Using GPAW with local orbitals at the PBE level, the minimum direct gaps were computed for 7 crystals that contain cadmium, and the table below reports them. No calculation is needed for the mean atomic mass, since it follows from the formula alone.

```
crystal,minimum direct gap (eV),mean atomic mass (u)
CdS (zinc blende),1.0,72.23
Cd4SeS3 (Cm),0.9,78.10
MgCd3S4 (Amm2),1.4,61.22
BeCdSeS (Cm),1.6,58.11
ZnCd3Te4 (P-43m),0.7,114.13
HgCdTe2 (P1),0.4,142.05
CdTe (wurtzite),0.6,120.00
```

Among all entries, BeCdSeS shows the largest minimum direct gap and HgCdTe2 the smallest minimum direct gap, with values of 1.6 eV and 0.4 eV respectively. Sorting the crystals by mean atomic mass gives exactly the reverse of the order obtained by sorting them by minimum direct gap, with no exception. Averaged over the 4 crystals that contain sulfur, the minimum direct gap is 1.2 eV. For the rest of the table the mean is 0.6 eV.